# Band gaps for a set of crystals that contain nitrogen

For 12 crystals that contain nitrogen, the band gaps were calculated with HSE03 using VASP and are given below. Relaxation of the crystal structures had been carried out with PBEsol before these calculations. Unlike the other columns, the mean atomic mass is derived directly from the formula rather than calculated.

```
crystal   structure  band gap (eV)  mean atomic mass (u)
YSc2InN4     I4/mmm          1.394                 43.71
Sn3N4        P6_3/m          1.189                 58.88
GaInN2        P-4m2          1.220                 53.14
YSc3InN5        R3m          1.300                 40.86
HfMoN2        P-6m2          0.000                 75.61
ScAl2N3        P3m1          4.037                 23.49
Zr3Si3N8        P-6          3.000                 33.57
Si2GeN4      P2_1/m          5.003                 26.40
AlN       rock salt          5.715                 20.49
AlSn3N        Pm-3m          0.000                 79.42
AlGaSbN        P3m1          0.000                 58.12
Ga2InN3        Immm          1.567                 49.38
```

A higher mean atomic mass is in general accompanied by a smaller band gap. An exception is formed by Ga2InN3 and YSc3InN5: Ga2InN3 has the higher mean atomic mass (49.38 u against 40.86 u), yet its band gap is larger (1.567 eV against 1.300 eV). It cannot be concluded from these calculations that all of the crystals can be made. Some exist only on paper.